## Calculated electron affinity, ionisation energy and minimum direct gap of films with (10-10) faces

For 6 films with (10-10) faces, the electron affinity, ionisation energy and minimum direct gap come from calculations with PW91 in VASP 6.6.1. The table collects them. The structures used here were relaxed with PBE before these calculations were made.

```
crystal,crystal structure,film,electron affinity (eV),ionisation energy (eV),minimum direct gap (eV)
SiC(10-10),P6_3mc,"10.7 Å, H-capped",2.5,5.1,2.59
AlN(10-10),wurtzite,10.8 Å,3.1,5.7,2.68
SiGe3(10-10),P6_3mc,"10.4 Å, H-capped",3.7,4.5,0.83
GaIn5P6(10-10),P31m,12.5 Å,4.1,5.3,1.17
PbS(10-10),P6_3mc,14.2 Å,4.3,4.9,0.62
Pb4SeS3(10-10),R-3m,6.2 Å,4.4,4.7,0.34
```

In general, a larger minimum direct gap goes with a higher ionisation energy. SiC(10-10) and GaIn5P6(10-10) go against this. SiC(10-10) has a larger minimum direct gap (2.59 eV against 1.17 eV), yet its ionisation energy is lower (5.1 eV against 5.3 eV). The highest ionisation energy belongs to AlN(10-10), at 5.7 eV. The lowest belongs to SiGe3(10-10), at 4.5 eV.